Calculated formation energy and volume per atom of crystals of space group P6_3mc

This page gives calculated formation energy and volume per atom for 10 crystals of space group P6_3mc. The calculations were done in the unnamed plane-wave code at the r2SCAN level.

\begin{tabular}{lrr}
\hline
crystal & formation energy (eV/atom) & volume per atom (Å³) \\
\hline
YGaCO & -1.55 & 13.665 \\
SiGe & 0.02 & 21.297 \\
SrSnSe3 & -0.96 & 29.789 \\
KSnSb & -0.43 & 36.814 \\
NbC & -0.16 & 14.073 \\
TiNbAlC & -0.75 & 14.165 \\
CdHClO & -1.29 & 15.117 \\
LaTeF & -2.87 & 28.216 \\
TiGeO4 & -2.46 & 22.538 \\
TaC & -0.22 & 13.921 \\
\hline
\end{tabular}

The formation energy and the volume per atom show no obvious trend against each other in this set. The 4 crystals that contain carbon have a mean volume per atom of 13.956 Å³, the others one of 25.629 Å³. In terms of volume per atom, YGaCO sits at the low end with 13.665 Å³ and KSnSb at the high end with 36.814 Å³.